For 8 crystals of space group Pm-3m, the table lists the Debye temperature, shear modulus and minimum direct gap as computed with PBE. I ran all calculations in VASP 6.6.1.

| crystal | elastic Debye temperature (K) | shear modulus (GPa) | minimum direct gap (eV) |
|---|---|---|---|
| Ca3ZnO4 | 603.21 | 73 | 1.032 |
| Ca3PF3 | 451.79 | 34 | 2.343 |
| Na8SeS3 | 331.04 | 17 | 2.303 |
| Na4BrCl3 | 271.93 | 14 | 4.732 |
| Ca3PI3 | 234.89 | 20 | 1.341 |
| Ba4Se3S | 215.80 | 22 | 2.064 |
| Li4I3Cl | 213.91 | 13 | 4.352 |
| Na4I3Cl | 175.88 | 9 | 3.789 |

In general, the shear modulus is higher where the Debye temperature is higher, although the trend is not strict. An exception is found for Na8SeS3 and Ba4Se3S: the Debye temperature of Na8SeS3 is higher (331.04 K against 215.80 K), yet its shear modulus is lower (17 GPa against 22 GPa).